### Crystals of space group Pmm2: minimum optical phonon frequency, Debye temperature and longitudinal speed of sound

Here we collect the minimum optical phonon frequency, Debye temperature and longitudinal speed of sound of 8 crystals of space group Pmm2. The values come from calculations with PET-OMat-S, run in UPET. The mean atomic mass is set by the formula of each crystal. The calculations do not affect it.

| crystal | min. optical phonon at Γ (cm⁻¹) | elastic Debye temperature (K) | longitudinal speed of sound (km/s) | mean atomic mass (u) |
|---|---|---|---|---|
| InCu6Bi | 66.60 | 251 | 3.742 | 88.1 |
| GaCu6Sb | 65.12 | 283 | 4.191 | 71.6 |
| CoNiCuIr | 117.19 | 398 | 4.968 | 93.3 |
| Fe2Ni5Pt | 69.67 | 430 | 5.058 | 75.0 |
| Ti2Ta2Si3Ge | 77.59 | 355 | 5.213 | 76.8 |
| MnCo2Ni4Pd | 128.70 | 433 | 5.431 | 64.2 |
| Mn2CrCo | 140.50 | 515 | 6.503 | 55.2 |
| TiMoSi2 | 179.44 | 510 | 6.945 | 50.0 |

There is a trend between the longitudinal speed of sound and the Debye temperature. Crystals with a higher longitudinal speed of sound mostly show a higher Debye temperature. Ti2Ta2Si3Ge and CoNiCuIr break the pattern. The longitudinal speed of sound is 5.213 km/s for Ti2Ta2Si3Ge and 4.968 km/s for CoNiCuIr. The Debye temperature is 355 K for Ti2Ta2Si3Ge and 398 K for CoNiCuIr, so that of Ti2Ta2Si3Ge is lower. The 3 crystals that contain copper have a mean longitudinal speed of sound of 4.300 km/s. The others have a mean of 5.830 km/s. Of all crystals here, TiMoSi2 has the highest longitudinal speed of sound, with 6.945 km/s. At the other end is InCu6Bi, with 3.742 km/s.